Listed are 9 crystals that contain silicon with their effective electron mass, mean nearest-neighbour distance and electronic permittivity, as calculated with PBE in the unnamed plane-wave code. Mean atomic masses are taken from the formulas, not from the calculations.

| crystal | structure | mean atomic mass (u) | electron mass (mₑ) | mean nearest-neighbour distance (Å) | electronic relative permittivity |
|---|---|---|---|---|---|
| SiGe4SnN8 | P1 | 39 | 0.20 | 1.83 | 6.012 |
| SiGe4SnN8 | R3m | 39 | 0.24 | 1.92 | 7.036 |
| Si3Ge3N8 | R-3m | 30 | 0.33 | 1.85 | 6.144 |
| Si4SnC5 | R3m | 29 | 0.39 | 1.91 | 7.673 |
| ZrSi5N8 | I-4 | 25 | 0.44 | 1.77 | 5.437 |
| Si4GeC5 | R3m | 25 | 0.38 | 1.90 | 7.292 |
| ZnAl6SiN8 | Pm | 23 | 0.30 | 1.85 | 4.744 |
| SiPN3 | Amm2 | 20 | 0.52 | 1.67 | 4.354 |
| SiC | R3m | 20 | 0.35 | 1.89 | 7.114 |

The highest electronic permittivity is found for Si4SnC5 and the lowest electronic permittivity for SiPN3, at 7.673 and 4.354. Where the electronic permittivity is higher, the mean nearest-neighbour distance is mostly larger as well. The trend does not hold for Si4GeC5 and SiGe4SnN8 (R3m). With 7.292 against 7.036, the electronic permittivity of Si4GeC5 is higher, while its mean nearest-neighbour distance, 1.90 Å against 1.92 Å, is smaller. The 3 crystals that contain carbon have a mean electronic permittivity of 7.360, the others one of 5.621.